**Crystals that contain copper: volume per atom and density**

For 9 crystals that contain copper, the table gives the volume per atom and density. These are calculated values, obtained with revPBE in SIESTA 5.4.2. No calculation is behind the mean atomic mass. It is fixed by the composition given in the formula.

\begin{tabular}{lrrrr}
\hline
crystal & structure & mean atomic mass (u) & volume per atom (Å³) & density (g/cm³) \\
\hline
ZnCuO2 & F-43m & 40.23 & 12.3 & 5.416 \\
Al4NiCu2Pt & Pmm2 & 61.10 & 13.5 & 7.490 \\
Al8Cu2PtRu & C2 & 53.26 & 15.8 & 5.612 \\
CuRu2 & P4/mmm & 88.56 & 15.9 & 9.249 \\
InCu3O2 & Pmma & 56.24 & 16.5 & 5.653 \\
Al3In3Co2Cu2 & Pm & 67.04 & 17.0 & 6.531 \\
CaCuPt4 & Cmmm & 147.32 & 18.2 & 13.437 \\
In4CuPd & I422 & 104.87 & 21.6 & 8.051 \\
InCuPI & I2\_12\_12\_1 & 84.06 & 29.8 & 4.691 \\
\hline
\end{tabular}

The volume per atom spans a range from 12.3 Å³ for ZnCuO2 up to 29.8 Å³ for InCuPI, which mark the smallest and largest values in the set. The mean atomic mass mostly follows the volume per atom. Crystals whose volume per atom is larger generally show a higher mean atomic mass.

There are exceptions, Al3In3Co2Cu2 among them. Its volume per atom (17.0 Å³) is larger than that of CuRu2 (15.9 Å³), while its mean atomic mass (67.04 u) is lower than that of CuRu2 (88.56 u). The 4 crystals that contain indium have a mean volume per atom of 21.2 Å³. The others average 15.1 Å³. Bear in mind that volumes from revPBE tend to be a little too large, which makes the densities a little too low.